### Table of formation energy, Fermi velocity, density and density of states near the Fermi level for a set of crystals that contain cobalt

This report covers 6 crystals that contain cobalt. Their formation energy, Fermi velocity, density and density of states near the Fermi level were obtained from RPBE calculations carried out in GPAW 26.7.0 and are given in the following table.

```
crystal      structure  formation energy (eV/atom)  mean Fermi velocity (×10⁵ m/s)  density (g/cm³)  DOS within 0.2 eV of the Fermi level (states/eV per atom)
TiAlCoMo         F-43m                     -0.0346                            2.47            6.417                                                       1.04
Co2AgSn          F-43m                      0.3577                            2.17            9.105                                                       1.32
TiCoNiMo         F-43m                     -0.0309                            1.88            8.136                                                       1.36
Al3Co           P4/mmm                     -0.2487                            5.70            3.994                                                       0.46
Co2Cu           P4/mmm                      0.7435                            2.33            7.037                                                       1.49
HfCoSi    half-Heusler                     -0.5256                            1.82            8.866                                                       1.32
```

Where the density of states near the Fermi level is higher, the formation energy is usually higher too. The comparison of HfCoSi with TiAlCoMo runs against this tendency. Although the density of states near the Fermi level of HfCoSi is higher, at 1.32 states/eV per atom compared with 1.04 states/eV per atom, its formation energy of -0.5256 eV/atom is lower than the -0.0346 eV/atom of TiAlCoMo.